**The band gap, Fermi velocity and mean nearest-neighbour distance of crystals that contain aluminium**

Each of the 9 crystals that contain aluminium in the table has its band gap, Fermi velocity and mean nearest-neighbour distance from a calculation with PBE+D3(BJ), run in GPAW 26.7.0.

| crystal | structure | band gap (eV) | mean Fermi velocity (×10⁵ m/s) | mean nearest-neighbour distance (Å) |
|---|---|---|---|---|
| AlAgNF | P3m1 | 0.000 | 3.2 | 1.959 |
| Al2AsN | P4/mmm | 0.000 | 3.7 | 2.361 |
| AlAuPCl | R3m | 0.000 | 4.5 | 2.505 |
| AlAuPI | R3m | 0.000 | 4.9 | 2.631 |
| AlCuAsBr | R3m | 0.000 | 6.0 | 2.461 |
| AlCuAsI | R3m | 0.000 | 7.2 | 2.507 |
| Al2Au | antifluorite | 0.000 | 11.0 | 2.598 |
| Al2Cd | I4/mmm | 0.000 | 13.4 | 2.850 |
| Al2Sn | CdI2 type | 0.000 | 13.7 | 2.877 |

There is a tendency for the mean nearest-neighbour distance to be larger in crystals whose Fermi velocity is higher. Compare AlCuAsI with AlAuPI: a higher Fermi velocity for AlCuAsI (7.2 ×10⁵ m/s against 4.9 ×10⁵ m/s) comes with a smaller mean nearest-neighbour distance (2.507 Å against 2.631 Å). Of all entries, Al2Sn shows the largest mean nearest-neighbour distance and AlAgNF the smallest mean nearest-neighbour distance.